**Crystals of space group R-3m: calculated density and mean nearest-neighbour distance**

For 10 crystals of space group R-3m, we calculated the density and mean nearest-neighbour distance using PET-OMAD-S as implemented in UPET 0.3.1, and the results are collected here. The mean atomic mass is not a calculated result but follows directly from the formula.

| crystal | mean atomic mass (u) | density (g/cm³) | mean nearest-neighbour distance (Å) |
|---|---|---|---|
| PbCN2 | 61.81 | 5.98 | 1.584 |
| B13C2 | 10.97 | 2.47 | 1.634 |
| BaHfH6 | 40.23 | 7.59 | 1.982 |
| V2CN | 31.98 | 6.18 | 2.026 |
| NbAgN2 | 57.20 | 7.22 | 2.068 |
| Zr3Ta2C5 | 69.56 | 9.71 | 2.263 |
| NaCuBr2 | 61.59 | 4.73 | 2.729 |
| SrHg4S5 | 105.03 | 8.14 | 2.759 |
| InTlS2 | 95.83 | 6.79 | 2.768 |
| CdPb3Te2S2 | 131.67 | 7.86 | 2.973 |

- The mean nearest-neighbour distance ranges from 1.584 Å for PbCN2 to 2.973 Å for CdPb3Te2S2.
- The mean atomic mass and the mean nearest-neighbour distance broadly rise together: where the mean atomic mass is higher, the mean nearest-neighbour distance is mostly larger.
- PbCN2 and V2CN go against this trend: PbCN2 has the higher mean atomic mass of the two (61.81 u against 31.98 u), yet its mean nearest-neighbour distance is smaller (1.584 Å against 2.026 Å).
- The mean atomic mass hardly separates PbCN2 (61.81 u) from NaCuBr2 (61.59 u), whereas the mean nearest-neighbour distance does (1.584 Å versus 2.729 Å).